### Work function and energy above the bulk of sheets that contain sulfur

Calculated work function and energy above the bulk are given for 7 sheets that contain sulfur. The calculations were done with rVV10 in VASP 6.6.1.

\begin{tabular}{lrrr}
\hline
crystal & form & work function (eV) & energy above the bulk (J/m²) \\
\hline
FeS & single layer & 4.95 & 0.484 \\
VPtSnS6 & 2 layers & 6.04 & 0.453 \\
TiSeS & 5 layers & 5.58 & 0.450 \\
NiPS4 & 2 layers & 5.56 & 0.420 \\
CrGa2S4 & single layer & 3.89 & 0.399 \\
CoSBr & 2 layers & 5.92 & 0.395 \\
CoC2S2N2 & 3 layers & 4.96 & 0.335 \\
\hline
\end{tabular}

Of all entries, the energy above the bulk of FeS is highest (0.484 J/m²). That of CoC2S2N2 is lowest (0.335 J/m²). For these crystals, the energy above the bulk cannot be told from the work function. No clear relation is found.